## Calculated density of states near the Fermi level, change in volume per atom and distance to the site's neighbours for palladium-doped crystals

Listed below are 9 palladium-doped crystals together with their density of states near the Fermi level, change in volume per atom and distance to the site's neighbours. The values come from r2SCAN calculations performed in the unnamed plane-wave code.

| crystal | crystal structure | defect | DOS within 0.4 eV of the Fermi level (states/eV per atom) | change in volume (%) | mean distance to neighbours (Å) |
|---|---|---|---|---|---|
| LuInAu2 | Heusler | Pd-doped, cell of 32 atoms | 0.4 | -0.5 | 2.94 |
| PtSi | Pnma | Pd-doped, cell of 32 atoms | 0.2 | -0.1 | 2.67 |
| W | bcc | Pd-doped, cell of 32 atoms | 0.5 | -0.1 | 2.77 |
| AlPt3 | I4/mcm | Pd-doped, cell of 32 atoms | 0.5 | -0.1 | 2.76 |
| NbN | WC type | Pd-doped, cell of 36 atoms | 0.2 | 0.2 | 2.39 |
| IrO2 | P4_2/mnm | Pd-doped, cell of 24 atoms | 0.5 | 0.3 | 2.02 |
| Ru | fcc | Pd-doped, cell of 27 atoms | 1.0 | 0.3 | 2.72 |
| RuO2 | P4_2/mnm | Pd-doped, cell of 24 atoms | 0.5 | 0.6 | 2.04 |
| MnNi | CsCl type | Pd-doped, cell of 32 atoms | 0.5 | 1.5 | 2.59 |

The largest distance to the site's neighbours in the table belongs to Pd-doped LuInAu2 (2.94 Å), and the smallest to Pd-doped IrO2 (2.02 Å). Crystals with a larger change in volume per atom tend to have a smaller distance to the site's neighbours, although the trend is not without exceptions. A case that does not fit is the comparison of Pd-doped MnNi (change in volume per atom 1.5 %, distance to the site's neighbours 2.59 Å) with Pd-doped IrO2 (change in volume per atom 0.3 %, distance to the site's neighbours 2.02 Å), where the larger change in volume per atom is accompanied by a larger distance to the site's neighbours.